Computed maximum gap near the Fermi level and maximum atomic spin moment for a set of antimony-doped crystals

The table below collects the maximum gap near the Fermi level and maximum atomic spin moment for 8 antimony-doped crystals. Every value comes from a PBE calculation carried out in Quantum ESPRESSO 7.5.

| crystal | crystal structure | defect | max. gap near the Fermi level (eV) | max. spin moment of an atom (μB) |
|---|---|---|---|---|
| Mg3MnTe4 | P-4m2 | Sb-doped, cell of 32 atoms | 0.226 | 4.214 |
| SnSiO4 | C222_1 | Sb-doped, cell of 24 atoms | 1.334 | 0.204 |
| La2PbS4 | I-42d | Sb-doped, cell of 28 atoms | 1.242 | 0.203 |
| CaSnF6 | R-3 | Sb-doped, cell of 32 atoms | 3.231 | 0.173 |
| BaZrO3 | cubic perovskite | Sb-doped, cell of 35 atoms | 2.260 | 0.167 |
| ZrHfO4 | P-4m2 | Sb-doped, cell of 24 atoms | 2.001 | 0.144 |
| Mg2SiGeO6 | R3 | Sb-doped, cell of 40 atoms | 2.624 | 0.142 |
| CdSnF6 | R-3 | Sb-doped, +3% biaxial strain in the (0001) plane, cell of 32 atoms | 2.794 | 0.140 |

The maximum gap near the Fermi level is largest for Sb-doped CaSnF6, with 3.231 eV, and smallest for Sb-doped Mg3MnTe4, with 0.226 eV. The maximum atomic spin moments and maximum gaps near the Fermi level in the table broadly move in opposite directions, so that a crystal with a larger maximum atomic spin moment usually has a smaller maximum gap near the Fermi level. Set against Sb-doped ZrHfO4, Sb-doped CaSnF6 breaks the pattern: with 0.173 μB its maximum atomic spin moment is larger than the 0.144 μB of Sb-doped ZrHfO4, but with 3.231 eV its maximum gap near the Fermi level is larger than the 2.001 eV of Sb-doped ZrHfO4.